### Calculated distance to the site's neighbours, substitution energy and change in volume per atom for point defects in crystals that contain gallium

We calculated the distance to the site's neighbours, substitution energy and change in volume per atom of 13 point defects in crystals that contain gallium with r2SCAN+D4, using the unnamed code, and collected the results in the table below.

| crystal | crystal structure | defect | mean distance to neighbours (Å) | substitution energy (eV) | change in volume (%) |
|---|---|---|---|---|---|
| Ga3InSeS3 | P3m1 | P-doped, cell of 32 atoms | 2.2980 | 1.682 | −1.0 |
| Ga3InSe3S | P3m1 | As-doped, cell of 32 atoms | 2.3962 | 1.603 | −0.8 |
| GaS | R-3m | As-doped, +2.4% biaxial strain in the (0001) plane, cell of 64 atoms | 2.4097 | 1.725 | −0.7 |
| AlGaBAs3 | P3m1 | Si-doped, cell of 54 atoms | 2.3460 | 1.308 | −0.2 |
| Th2Ga | I4/mcm | Si-doped, cell of 24 atoms | 3.1094 | −0.400 | −0.2 |
| Ga2TeSe2 | I4_1md | Bi-doped, cell of 30 atoms | 2.7104 | 1.224 | 0.1 |
| AlGaInP3 | P3m1 | Cd-doped, +1% biaxial strain in the (0001) plane, cell of 24 atoms | 2.5200 | 1.162 | 0.4 |
| AlGa3In2N6 | P3m1 | C-doped, cell of 36 atoms | 1.9785 | 3.944 | 0.7 |
| GaSe | P-6m2 | Li-doped, cell of 32 atoms | 2.6128 | 0.699 | 0.7 |
| Ga2S3 | Cc | As-doped, cell of 40 atoms | 2.4173 | 2.125 | 0.7 |
| Ga2CuAsSe2 | I-4m2 | Br-doped, cell of 30 atoms | 2.6594 | 1.123 | 2.0 |
| Ca2Ga2O5 | Ima2 | P-doped, cell of 36 atoms | 2.3148 | 7.317 | 6.3 |
| GaN | zinc blende | Br-doped, cell of 32 atoms | 2.5466 | 5.842 | 6.4 |

The highest substitution energy in the table was found for P-doped Ca2Ga2O5, at 7.317 eV, and the lowest for Si-doped Th2Ga, at −0.400 eV. A higher substitution energy was, as a rule, accompanied by a smaller distance to the site's neighbours. The comparison of Br-doped GaN with Si-doped AlGaBAs3 ran counter to this: a substitution energy of 5.842 eV against 1.308 eV came with a distance to the site's neighbours of 2.5466 Å against 2.3460 Å, so the distance to the site's neighbours of Br-doped GaN was larger.